### Calculated longitudinal speed of sound, Poisson's ratio, volume per atom and bulk modulus of crystals of space group Imm2

The following table reports the longitudinal speed of sound, Poisson's ratio, volume per atom and bulk modulus of 7 crystals of space group Imm2. All values were computed at the PET-OMat-S level with UPET.

| crystal | longitudinal speed of sound (km/s) | Poisson's ratio | volume per atom (Å³) | bulk modulus (GPa) |
|---|---|---|---|---|
| Ta5MoC3N3 | 6.3 | 0.27 | 11.7 | 291 |
| AlWN2 | 6.6 | 0.28 | 9.6 | 271 |
| B5Sb3As2 | 6.3 | 0.17 | 16.6 | 106 |
| Bi3N5 | 3.7 | 0.37 | 15.6 | 93 |
| Si7Ge3Sn4 | 5.1 | 0.25 | 25.2 | 60 |
| MnZn2Te3 | 3.5 | 0.33 | 30.2 | 41 |
| In2AuSb3 | 2.7 | 0.45 | 34.3 | 40 |

In general, a higher longitudinal speed of sound is accompanied by a lower Poisson's ratio. Not all crystals follow this pattern. The longitudinal speed of sound is higher for AlWN2 (6.6 km/s) than for Si7Ge3Sn4 (5.1 km/s), whereas the Poisson's ratio of AlWN2 (0.28) is higher than that of Si7Ge3Sn4 (0.25).